For 12 crystals that contain iron, degrees of spin polarisation near the Fermi level were calculated with r2SCAN using VASP. The results are listed below. Before the calculations, each structure was relaxed with PBEsol. Mean atomic mass comes directly from the chemical formula, not from the calculations.

| crystal | structure | mean atomic mass (u) | degree of spin polarisation (%) |
|---|---|---|---|
| BaFe3O4 | Cmmm | 46.1 | 26.4 |
| FeTe | NiAs type | 91.7 | 36.9 |
| LuFe2 | cubic Laves | 95.6 | 44.6 |
| Zn2Fe3Co3C2 | P4mm | 49.9 | 45.0 |
| Fe4Co3Rh | P4/mmm | 62.9 | 49.4 |
| MnFe2Ni3 | Pmmm | 57.1 | 50.0 |
| MnFe2Co3Ni2 | Pmmm | 57.6 | 50.1 |
| Fe2Ni5Pd | Pmmm | 63.9 | 52.2 |
| FeCo | Amm2 | 57.4 | 52.2 |
| Fe3CoNi2 | P3m1 | 57.3 | 63.8 |
| FeCo3Ni3Pt | P4mm | 75.5 | 66.5 |
| AlFeBi2O6 | Fm-3m | 59.7 | 99.8 |

The data show no consistent pattern between mean atomic mass and degree of spin polarisation near the Fermi level. The highest degree of spin polarisation near the Fermi level in the table belongs to AlFeBi2O6 at 99.8 %, the lowest to BaFe3O4 at 26.4 %. Not every crystal here is known to be makeable, since calculations of this kind do not show that. Some exist only on paper.